This covers 6 films that contain manganese. The band gap and maximum atomic spin moment in the table were all obtained from PBE+U calculations in GPAW. Structural relaxation was done separately, with PBEsol, before any of these values were calculated.

| crystal | crystal structure | film | band gap (eV) | max. spin moment of an atom (μB) |
|---|---|---|---|---|
| MnCoF4(100) | – | 10 Å, F at the surface | 1.56 | 4.59 |
| Mn3Co3Cl2F10(100) | – | 10 Å, Cl at the surface | 1.36 | 4.59 |
| Mn3Co3Br2F10(100) | – | 10 Å, Br at the surface | 0.51 | 4.59 |
| Mn3Co3H2F10(100) | – | 10 Å, H at the surface | 0.45 | 4.59 |
| MnO(001) | rock salt | 10.8 Å | 0.00 | 4.52 |
| MnWO4(001) | P2/c | 7.5 Å | 1.75 | 4.50 |

Comparing the maximum atomic spin moment with the band gap across the table, there is no clear pattern.